# Calculated volume per atom and Fermi velocity of crystals of two elements

This section records the volume per atom and Fermi velocity calculated for 17 crystals of two elements. All values came from PW91 calculations carried out in SIESTA.

| crystal | structure | volume per atom (Å³) | mean Fermi velocity (×10⁵ m/s) |
|---|---|---|---|
| BaSi2 | CdI2 type | 26.02 | 5.450 |
| TaGe | zinc blende | 25.01 | 3.631 |
| GaAs | rock salt | 20.00 | 9.058 |
| Nb2Cu | P4/mmm | 18.15 | 4.255 |
| Al2Pt | antifluorite | 17.82 | 9.898 |
| TiAl3 | I4/mmm | 16.02 | 4.561 |
| Ti2V | P-6m2 | 15.96 | 2.068 |
| TiGa | P4/mmm | 15.82 | 4.206 |
| WP | WC type | 14.82 | 6.579 |
| NbRh3 | Cu3Au type | 14.82 | 5.042 |
| TiRu | CsCl type | 14.71 | 7.010 |
| ZnPd | P4/mmm | 14.31 | 11.241 |
| TiRh3 | Cu3Au type | 14.29 | 4.035 |
| CuPd | CsCl type | 13.70 | 4.021 |
| Ni3Pt | Cmmm | 12.28 | 2.416 |
| NiCu | P4/mmm | 11.28 | 2.825 |
| ScH2 | fluorite | 9.05 | 5.442 |

Knowing the volume per atom of a crystal in this table gave little indication of its Fermi velocity.

Calculations with PW91 typically give slightly larger volumes than measurement, and so slightly lower densities.